For 14 crystals that contain nitrogen, the maximum zone-centre phonon frequency without LO shift, minimum optical phonon frequency and bulk modulus given below were calculated with MACE-MPA-0 in MACE.

```json
[
  {"crystal": "TiTaNbN3", "structure": "I4mm", "max. phonon at Γ, no LO shift (cm⁻¹)": 527.9, "min. optical phonon at Γ (cm⁻¹)": 90, "bulk modulus (GPa)": 285.00},
  {"crystal": "Ti2V2CN", "structure": "Pm", "max. phonon at Γ, no LO shift (cm⁻¹)": 618.8, "min. optical phonon at Γ (cm⁻¹)": 82, "bulk modulus (GPa)": 236.14},
  {"crystal": "Ni8CN", "structure": "Fm-3m", "max. phonon at Γ, no LO shift (cm⁻¹)": 599.6, "min. optical phonon at Γ (cm⁻¹)": 54, "bulk modulus (GPa)": 211.09},
  {"crystal": "ZrTi2TaN4", "structure": "P4mm", "max. phonon at Γ, no LO shift (cm⁻¹)": 590.4, "min. optical phonon at Γ (cm⁻¹)": 89, "bulk modulus (GPa)": 263.82},
  {"crystal": "LaZrN2", "structure": "R-3m", "max. phonon at Γ, no LO shift (cm⁻¹)": 491.3, "min. optical phonon at Γ (cm⁻¹)": 115, "bulk modulus (GPa)": 186.01},
  {"crystal": "Nb2CrCN2", "structure": "P-3m1", "max. phonon at Γ, no LO shift (cm⁻¹)": 452.7, "min. optical phonon at Γ (cm⁻¹)": 90, "bulk modulus (GPa)": 245.44},
  {"crystal": "ScGa4InN6", "structure": "P3m1", "max. phonon at Γ, no LO shift (cm⁻¹)": 664.2, "min. optical phonon at Γ (cm⁻¹)": 45, "bulk modulus (GPa)": 126.89},
  {"crystal": "Hf2VN3", "structure": "P2/m", "max. phonon at Γ, no LO shift (cm⁻¹)": 560.7, "min. optical phonon at Γ (cm⁻¹)": 63, "bulk modulus (GPa)": 239.58},
  {"crystal": "CrMo2N3", "structure": "R-3", "max. phonon at Γ, no LO shift (cm⁻¹)": 626.4, "min. optical phonon at Γ (cm⁻¹)": 99, "bulk modulus (GPa)": 404.03},
  {"crystal": "TiCrN2", "structure": "P2/m", "max. phonon at Γ, no LO shift (cm⁻¹)": 474.2, "min. optical phonon at Γ (cm⁻¹)": 61, "bulk modulus (GPa)": 221.07},
  {"crystal": "TiNb2CN2", "structure": "I4mm", "max. phonon at Γ, no LO shift (cm⁻¹)": 614.9, "min. optical phonon at Γ (cm⁻¹)": 109, "bulk modulus (GPa)": 288.21},
  {"crystal": "TiTa2CN2", "structure": "Pm", "max. phonon at Γ, no LO shift (cm⁻¹)": 601.0, "min. optical phonon at Γ (cm⁻¹)": 97, "bulk modulus (GPa)": 244.33},
  {"crystal": "GaIn2AsN2", "structure": "Imm2", "max. phonon at Γ, no LO shift (cm⁻¹)": 508.0, "min. optical phonon at Γ (cm⁻¹)": 86, "bulk modulus (GPa)": 90.87},
  {"crystal": "Ta2NbN3", "structure": "P-6", "max. phonon at Γ, no LO shift (cm⁻¹)": 546.8, "min. optical phonon at Γ (cm⁻¹)": 81, "bulk modulus (GPa)": 361.78}
]
```

No consistent trend links the bulk modulus to the maximum zone-centre phonon frequency without LO shift here. At the top of the maximum zone-centre phonon frequency without LO shift scale stands ScGa4InN6 with 664.2 cm⁻¹, at the bottom Nb2CrCN2 with 452.7 cm⁻¹. The maximum zone-centre phonon frequency without LO shift is 618.8 cm⁻¹ for Ti2V2CN and 626.4 cm⁻¹ for CrMo2N3, nearly equal, whereas the bulk modulus is clearly different at 236.14 GPa and 404.03 GPa respectively.